# Calculated density and volume per atom of crystals that contain potassium

Calculated with SevenNet-0 in SevenNet 0.13.0, the density and volume per atom of 9 crystals that contain potassium are collected in the table below. From the formula alone follows the mean atomic mass, which is therefore not a calculated quantity.

```json
[
  {"crystal": "KPb2", "structure": "cubic Laves", "density (g/cm³)": 6.782, "mean atomic mass (u)": 151, "volume per atom (Å³)": 37.0},
  {"crystal": "KAg3Se2", "structure": "C2/m", "density (g/cm³)": 5.745, "mean atomic mass (u)": 87, "volume per atom (Å³)": 25.1},
  {"crystal": "CsK3Ag2Bi2", "structure": "Pm", "density (g/cm³)": 4.687, "mean atomic mass (u)": 110, "volume per atom (Å³)": 39.1},
  {"crystal": "K2TlAuI6", "structure": "P4/mmm", "density (g/cm³)": 4.619, "mean atomic mass (u)": 124, "volume per atom (Å³)": 44.6},
  {"crystal": "K2ReI6", "structure": "Fm-3m", "density (g/cm³)": 4.567, "mean atomic mass (u)": 114, "volume per atom (Å³)": 41.4},
  {"crystal": "K2AuF4", "structure": "C2/m", "density (g/cm³)": 4.475, "mean atomic mass (u)": 50, "volume per atom (Å³)": 18.6},
  {"crystal": "K2ReI3Cl3", "structure": "Fmm2", "density (g/cm³)": 3.859, "mean atomic mass (u)": 83, "volume per atom (Å³)": 35.9},
  {"crystal": "KBaH3", "structure": "cubic perovskite", "density (g/cm³)": 2.887, "mean atomic mass (u)": 36, "volume per atom (Å³)": 20.6},
  {"crystal": "KBe2BO3F2", "structure": "R-3c", "density (g/cm³)": 2.309, "mean atomic mass (u)": 17, "volume per atom (Å³)": 12.3}
]
```

Crystals with a larger volume per atom mostly have a higher mean atomic mass as well. The tendency does not hold for K2ReI6 and KPb2. Of the two, K2ReI6 has the larger volume per atom (41.4 Å³ against 37.0 Å³), while its mean atomic mass is lower: 114 u against 151 u.